# Crystals of space group I4/mmm that contain ruthenium: density and volume per atom

The table lists the density and volume per atom of 8 crystals of space group I4/mmm that contain ruthenium, calculated with PBEsol in VASP 6.6.1. The column for mean atomic mass was derived from the chemical formula, not calculated.

| crystal | density (g/cm³) | mean atomic mass (u) | volume per atom (Å³) |
|---|---|---|---|
| Ni3Ru4 | 11.3 | 82.9 | 12.2 |
| Al8CoNiPt2Ru4 | 9.0 | 70.5 | 13.1 |
| Ti3Ru4 | 9.2 | 78.3 | 14.2 |
| RuMo2 | 11.0 | 97.7 | 14.8 |
| Ir2RuSi6 | 8.0 | 72.7 | 15.1 |
| GdGa8Ru4 | 9.2 | 86.1 | 15.5 |
| GdRu2Ge2 | 9.6 | 100.9 | 17.5 |
| SrRu2P2 | 6.6 | 70.3 | 17.8 |

The calculated density was highest for Ni3Ru4 (11.3 g/cm³) and lowest for SrRu2P2 (6.6 g/cm³). A higher density generally went together with a higher mean atomic mass. Against this tendency, the mean atomic mass of Ni3Ru4 (82.9 u) was lower than that of GdRu2Ge2 (100.9 u), even though its density was higher (11.3 g/cm³ against 9.6 g/cm³). Its volume per atom of 17.5 Å³, against 12.2 Å³ for Ni3Ru4, made GdRu2Ge2 the less dense crystal even though its atoms were heavier.